The table lists the calculated mean nearest-neighbour distance, maximum zone-centre phonon frequency without LO shift, formation energy and density of 12 crystals of space group P6_3mc. All values were obtained with PET-MAD-S 1.6+D3(BJ) in UPET 0.3.1.

| crystal | mean nearest-neighbour distance (Å) | max. phonon at Γ, no LO shift (cm⁻¹) | formation energy (eV/atom) | density (g/cm³) |
|---|---|---|---|---|
| K5AuSbP | 3.011 | 339 | -0.564 | 3.24 |
| TiSiC2 | 1.910 | 850 | -0.260 | 3.57 |
| K5AuBiP | 3.032 | 338 | -0.523 | 3.69 |
| ZrSiC2 | 1.950 | 874 | -0.113 | 4.47 |
| InTeCl | 2.832 | 218 | -0.774 | 5.07 |
| Ga2TeSe | 2.498 | 296 | -0.536 | 5.27 |
| MoPBr | 2.479 | 389 | -0.364 | 5.92 |
| BiTeBr | 3.048 | 164 | -0.660 | 6.64 |
| BiTeI | 3.115 | 157 | -0.552 | 6.79 |
| HfSiC2 | 1.939 | 898 | -0.207 | 7.37 |
| WSeS | 2.450 | 415 | -0.813 | 8.48 |
| WAsBr | 2.556 | 289 | -0.176 | 9.00 |

In the table, the mean nearest-neighbour distance of BiTeI (3.115 Å) is the largest, and that of TiSiC2 (1.910 Å) the smallest. Crystals with a larger mean nearest-neighbour distance tend to have a lower maximum zone-centre phonon frequency without LO shift. Compared with Ga2TeSe, K5AuSbP has a larger mean nearest-neighbour distance (3.011 Å against 2.498 Å) but a maximum zone-centre phonon frequency without LO shift that is higher (339 cm⁻¹ against 296 cm⁻¹). This pair runs against the tendency. In TiSiC2 1.910 Å, ZrSiC2 1.950 Å, HfSiC2 1.939 Å, only one element changes, down its group, and the mean nearest-neighbour distance changes direction along the way.